Point defects in crystals that contain tellurium and their computed distance to the site's neighbours and density of states near the Fermi level

Here we have 13 point defects in crystals that contain tellurium. Their distance to the site's neighbours and density of states near the Fermi level were computed with r2SCAN, using the unnamed plane-wave code.

```
crystal   crystal structure                      defect  mean distance to neighbours (Å)  DOS within 0.4 eV of the Fermi level (states/eV per atom)
Cd4TeS3                R-3m  Al-doped, cell of 32 atoms                            2.535                                                       0.09
Ge2Te3                    –             6.25% Al, sheet                            2.561                                                       0.42
CoTe2                  Pnnm  Ni-doped, cell of 24 atoms                            2.617                                                       0.74
PdTe2             CdI2 type  Cu-doped, cell of 27 atoms                            2.719                                                       0.47
PtTe2             CdI2 type  Cl-doped, cell of 27 atoms                            2.772                                                       0.38
PdTe              NiAs type  Bi-doped, cell of 32 atoms                            2.866                                                       0.48
ScInTe2                 R3m  Sb-doped, cell of 28 atoms                            2.964                                                       0.13
Hf5Te4                 I4/m   I-doped, cell of 27 atoms                            2.979                                                       0.52
GaTe              rock salt   I-doped, cell of 32 atoms                            3.061                                                       0.39
GaInTe2              P4/mmm                    12.5% Pb                            3.115                                                       0.39
In4Te3                 R-3m  As-doped, cell of 28 atoms                            3.129                                                       0.37
Sb3Te2                 R-3m  Se-doped, cell of 65 atoms                            3.264                                                       0.49
La4InTe3             I4/mmm  Pb-doped, cell of 32 atoms                            3.270                                                       0.46
```

In this table, the density of states near the Fermi level and the distance to the site's neighbours show no clear relation to each other.